**Carbon vacancies: calculated gap between filled and empty levels, outward shift of the neighbours and maximum shift of a host atom**

The table below lists the gap between filled and empty levels, outward shift of the neighbours and maximum shift of a host atom of 8 carbon vacancies, calculated with PBE in GPAW 26.7.0.

| crystal | crystal structure | defect | gap between filled and empty levels (eV) | mean outward shift of neighbours (Å) | max. shift of a host atom (Å) |
|---|---|---|---|---|---|
| NaLiC2 | C2 | C vacancy (site 3 of 3), cell of 23 atoms | 0.644 | -0.21 | 0.6 |
| Ga4C3 | R-3m | C vacancy (6-fold site), cell of 27 atoms | 0.000 | -0.05 | 0.1 |
| SiC | P6_3mc | C vacancy (site 2 of 2), cell of 31 atoms | 0.000 | 0.00 | 0.1 |
| Ge5C3 | P-43m | C vacancy, cell of 31 atoms | 0.019 | 0.04 | 0.4 |
| Si4SnC5 | Imm2 | C vacancy (next to 3 Si), cell of 29 atoms | 0.177 | 0.00 | 0.3 |
| Zn5TeC2 | P-62m | C vacancy, −2% biaxial strain in the (0001) plane, cell of 23 atoms | 0.000 | -0.17 | 0.3 |
| SiSnC2 | P3m1 | C vacancy (next to 3 Si and 1 Sn), cell of 31 atoms | 1.147 | 0.28 | 0.5 |
| SiGe2C3 | Cm | C vacancy (site 1 of 3), cell of 35 atoms | 0.000 | 0.20 | 0.3 |

The table shows a tendency for the gap between filled and empty levels to be larger in crystals whose maximum shift of a host atom is larger. The comparison of the C vacancy in NaLiC2 with the C vacancy in SiSnC2 departs from the trend: the maximum shift of a host atom is 0.6 Å for the C vacancy in NaLiC2 and 0.5 Å for the C vacancy in SiSnC2, but the gap between filled and empty levels is 0.644 eV and 1.147 eV, so the C vacancy in NaLiC2 has the smaller value.